### Computed defect formation energy and maximum shift of a host atom across oxygen vacancies in crystals that contain oxygen

We calculated the defect formation energy and maximum shift of a host atom for 11 oxygen vacancies in crystals that contain oxygen using PBE in VASP, and the results are gathered in the table.

```
crystal     crystal structure                                                                            defect  defect formation energy (eV)  max. shift of a host atom (Å)
MgZnO2                     Cm                                         O vacancy (site 8 of 8), cell of 31 atoms                         4.195                            0.3
YScTa2O8                   P2                                        O vacancy (next to 1 Ta), cell of 23 atoms                         6.582                            0.1
SiGe3O8                    C2                                         O vacancy (site 1 of 4), cell of 23 atoms                         2.952                            0.4
MgZn5O6                    R3                                         O vacancy (site 3 of 4), cell of 23 atoms                         3.756                            0.3
TaNbO5                 Pmc2_1                               O vacancy (next to 1 Nb and 1 Ta), cell of 27 atoms                         5.594                            0.5
BeCo2O3                  Imm2                                        O vacancy (next to 1 Be), cell of 29 atoms                         3.811                            0.3
Ba2ZnHgO4              P4/mmm  O vacancy (6-fold site), +2% biaxial strain in the (001) plane, cell of 31 atoms                         3.244                            0.3
Mg3ZnO4                  Cmmm                               O vacancy (next to 4 Mg and 2 Zn), cell of 31 atoms                         5.357                            0.3
Si3GeO8                  Cmmm                                         O vacancy (site 2 of 3), cell of 23 atoms                         4.519                            0.7
HfWO4                  P4/mmm                                                       O vacancy, cell of 23 atoms                         3.000                            0.6
Ba2LaCu3O7               Pmmm                                         O vacancy (site 4 of 4), cell of 25 atoms                         1.985                            0.2
```

Of all entries, the O vacancy in YScTa2O8 has the highest defect formation energy (6.582 eV) and the O vacancy in Ba2LaCu3O7 has the lowest defect formation energy (1.985 eV). Within this table, the defect formation energy and the maximum shift of a host atom look unrelated.

These are neutral defects. Any atom added or removed is taken from or given to the pure element.